### Results for point defects in crystals that contain silicon: change in volume per atom, density of states near the Fermi level and distance to the site's neighbours

For 15 point defects in crystals that contain silicon, the change in volume per atom, density of states near the Fermi level and distance to the site's neighbours were calculated with r2SCAN in VASP 6.6.1. The results are given below.

| crystal | crystal structure | defect | change in volume (%) | DOS within 0.4 eV of the Fermi level (states/eV per atom) | mean distance to neighbours (Å) |
|---|---|---|---|---|---|
| Pt4SiGe3 | Pm | 25% Ag | 3.7 | 0.308 | 2.796 |
| TaSiC2 | P3m1 | In-doped, cell of 32 atoms | 2.8 | 0.170 | 2.179 |
| PdPtSi2 | Pmc2_1 | 25% Ge | 2.4 | 0.248 | 2.651 |
| Si2Ge3C | Cm | Bi-doped, cell of 36 atoms | 2.3 | 0.108 | 2.313 |
| Y2AlSi2 | Immm | 25% In | 2.0 | 0.385 | 2.735 |
| Si8GeC7 | Pm | 7.14% B | 1.3 | 0.028 | 1.954 |
| Si4C | I-4m2 | 2.5% Sb | 1.2 | 0.081 | 2.471 |
| CoNi2PtSi4 | P2_1/m | 12.5% Zn | 0.6 | 0.296 | 2.540 |
| WSiGe | C2/m | Al-doped, cell of 36 atoms | 0.4 | 0.164 | 2.683 |
| Ti3WSi3Ge | Pm | 16.7% Al | 0.3 | 0.509 | 2.805 |
| Si3C | P-4m2 | 16.7% Al | -0.2 | 0.236 | 2.377 |
| ZrTaSi2 | R-3m | Hf-doped, cell of 28 atoms | -0.2 | 0.477 | 2.663 |
| NiPdSi2 | Pmc2_1 | 25% Li | -0.6 | 0.267 | 2.607 |
| PdPt3Si2Ge2 | Pm | 25% Ga | -0.6 | 0.228 | 2.651 |
| TiSi2 | Fddd | 12.5% V | -1.5 | 0.307 | 2.627 |

The largest and smallest values of distance to the site's neighbours are found for Ti3WSi3Ge with 16.7% Al (2.805 Å) and Si8GeC7 with 7.14% B (1.954 Å) respectively. Crystals with a larger distance to the site's neighbours tend to have a higher density of states near the Fermi level as well, though not without exception. Compare Al-doped WSiGe and CoNi2PtSi4 with 12.5% Zn: the distance to the site's neighbours is 2.683 Å for Al-doped WSiGe and 2.540 Å for CoNi2PtSi4 with 12.5% Zn, so Al-doped WSiGe has the larger distance to the site's neighbours. Its density of states near the Fermi level is nevertheless lower, at 0.164 states/eV per atom against 0.296 states/eV per atom. Crystals that contain carbon, 5 in total, average 2.259 Å in distance to the site's neighbours, compared with 2.676 Å for the remaining ones.